For 13 crystals that contain oxygen, the mean nearest-neighbour distance and effective electron mass were calculated with vdW-DF2 in SIESTA 5.4.2. The results are given in the following table.

```
crystal,structure,mean nearest-neighbour distance (Å),electron mass (mₑ)
BaSrHfTiO6,Pmm2,2.1621,0.763
MgZrO3,Cm,2.0631,1.552
SrZrO3,Cm,2.1589,1.473
NaH2IO2,Cmcm,1.9730,0.733
Ca3ZnO4,P-43m,2.1734,0.362
Ca2ZnCdO4,P-42m,2.1540,0.304
SnSiO4,C222_1,1.7319,0.527
VAsO5,P-1,1.7252,4.000
Hf8O13,R-3,2.1090,0.474
HfIn2SiO7,Cm,1.8733,0.400
Ba3Ti2SnO9,Pmm2,2.1654,0.640
CaZrO3,Cm,2.1356,1.234
Si2GeSnO8,C2,1.7097,0.588
```

At 2.1734 Å, the mean nearest-neighbour distance of Ca3ZnO4 is the largest in this set. That of Si2GeSnO8, at 1.7097 Å, is the smallest. No clear relation between mean nearest-neighbour distance and effective electron mass is apparent in this table. For VAsO5 and Si2GeSnO8, the mean nearest-neighbour distance differs only slightly (1.7252 Å against 1.7097 Å), whereas the effective electron mass differs markedly (4.000 mₑ against 0.588 mₑ).